## Crystals that contain magnesium: density, formation energy, mean nearest-neighbour distance and band gap

The table below lists the density, formation energy, mean nearest-neighbour distance and band gap of 7 crystals that contain magnesium, all calculated with rVV10 in the unnamed plane-wave code.

| crystal | density (g/cm³) | formation energy (eV/atom) | mean nearest-neighbour distance (Å) | band gap (eV) |
|---|---|---|---|---|
| MgPbS2 (P-6m2) | 4.109 | -0.845 | 2.5562 | 0.000 |
| MgSe (rock salt) | 4.054 | -1.243 | 2.7655 | 1.664 |
| MgPSe3 (R-3) | 3.974 | -0.580 | 2.3458 | 1.914 |
| MgO (wurtzite) | 2.761 | -2.847 | 1.9885 | 3.347 |
| MgO (zinc blende) | 2.743 | -2.815 | 1.9936 | 3.429 |
| MgO (Pm-3n) | 2.260 | -2.757 | 1.9877 | 2.572 |
| MgH6C2 (P2_1/c) | 1.174 | -0.160 | 1.2231 | 3.360 |

- Of all the crystals in the table, MgSe has the largest mean nearest-neighbour distance, 2.7655 Å, and MgH6C2 the smallest, 1.2231 Å.
- As a rule of thumb, a higher density goes with a larger mean nearest-neighbour distance in this table, with some exceptions.
- One exception: MgPbS2 has a higher density than MgSe (4.109 g/cm³ against 4.054 g/cm³), while its mean nearest-neighbour distance is smaller (2.5562 Å against 2.7655 Å).